Using the unnamed code with r2SCAN+rVV10, the shortest interatomic distance and density were calculated for 9 crystals that contain chlorine, and the results are gathered in the table.

| crystal | shortest distance (Å) | density (g/cm³) |
|---|---|---|
| Cs2AgAuCl6 (I4/mmm) | 2.344 | 4.57 |
| YCl (R-3m) | 2.753 | 3.73 |
| NiCl2 (R-3m) | 2.389 | 3.65 |
| CoCl2 (CdI2 type) | 2.428 | 3.51 |
| CoCl2 (R-3m) | 2.428 | 3.50 |
| MnCl2 (R-3m) | 2.532 | 3.08 |
| CrCl3 (R-3) | 2.345 | 2.98 |
| CrCl3 (C2/m) | 2.344 | 2.96 |
| ScCl3 (R-3) | 2.487 | 2.46 |

The shortest interatomic distance of Cs2AgAuCl6, 2.344 Å, is close to that of CrCl3 (R-3), 2.345 Å. Their density values, however, are clearly apart (4.57 g/cm³ for Cs2AgAuCl6 and 2.98 g/cm³ for CrCl3 (R-3)). For these crystals, the shortest interatomic distance and the density appear to vary independently of each other.